Crystals that contain titanium compared by density of states near the Fermi level, density and volume per atom

VASP 6.6.1 calculations with r2SCAN gave the density of states near the Fermi level, density and volume per atom of the 9 crystals that contain titanium in the table. Mean atomic masses come from the chemical formulas, not from the calculations.

```
crystal             DOS within 0.2 eV of the Fermi level (states/eV per atom)  density (g/cm³)  volume per atom (Å³)  mean atomic mass (u)
Ti3Ga (Cu3Au type)                                                       0.95             5.50                  16.1                  53.3
Ti2Al5Ru (P4/mmm)                                                        0.80             4.52                  15.2                  41.5
Ti3PbB (Pm-3m)                                                           0.71             7.36                  16.3                  72.3
TiNbAl2Ru (I4mm)                                                         0.63             6.35                  15.5                  59.2
Hf3TiB4 (Cmmm)                                                           0.50             9.67                  13.4                  78.3
Ti2Nb2VN5 (R3m)                                                          0.48             6.72                   9.9                  40.3
Ti4C3O (R-3m)                                                            0.39             4.98                  10.2                  30.4
TiNbC2 (P4/mmm)                                                          0.31             6.30                  10.9                  41.2
Hf3TiN4 (R-3m)                                                           0.31            12.02                  11.0                  79.9
```

Crystals with a higher density of states near the Fermi level tend to have a larger volume per atom. Not every pair fits. Although the density of states near the Fermi level of Ti2Nb2VN5 is higher than that of Hf3TiN4 (0.48 states/eV per atom, 0.31 states/eV per atom), its volume per atom, 9.9 Å³, is smaller than the 11.0 Å³ of Hf3TiN4.